# Band gap and electron affinity of films with (11-20) faces

The values in this table were calculated, not taken from elsewhere: band gap and electron affinity for 16 films with (11-20) faces, from revPBE runs in SIESTA. The structures were not relaxed in these runs, as that had already been done with PBEsol.

```
crystal,crystal structure,film,band gap (eV),electron affinity (eV)
ZrZnO3(11-20),R3c,7.9 Å,3.51,2.52
ScZnAlO4(11-20),R3m,8.0 Å,3.37,2.24
LuYO3(11-20),P3m1,7.2 Å,3.06,0.92
ScAlN2(11-20),P3m1,6.7 Å,2.45,1.57
In2AsN(11-20),P3m1,3.9 Å,1.62,3.25
HgCdSe2(11-20),P3m1,8.7 Å,1.43,4.14
Si5Sn(11-20),P3m1,"7.9 Å, H-capped",1.25,3.37
Hf2SN2(11-20),P6_3/mmc,3.6 Å,1.16,4.01
ZrSiC2(11-20),P6_3mc,8.2 Å,0.93,2.36
B2PN(11-20),P3m1,5.8 Å,0.89,4.20
AgInTe2(11-20),R3m,4.4 Å,0.82,3.62
VGaC2(11-20),P6_3mc,8.2 Å,0.56,3.50
VAlC2(11-20),P6_3mc,8.2 Å,0.45,3.75
ScAlInN3(11-20),P3m1,7.8 Å,0.39,3.32
InCuO2(11-20),R-3m,8.3 Å,0.34,3.90
MoSi3C4(11-20),P3m1,6.2 Å,0.15,4.26
```

- Crystals with a larger band gap mostly had a smaller electron affinity.
- This did not hold for HgCdSe2(11-20) compared with ScAlInN3(11-20). With a larger band gap of 1.43 eV against 0.39 eV, HgCdSe2(11-20) still had a larger electron affinity, 4.14 eV against 3.32 eV.
- ZrZnO3(11-20) had the largest band gap in the table (3.51 eV), and MoSi3C4(11-20) had the smallest band gap (0.15 eV).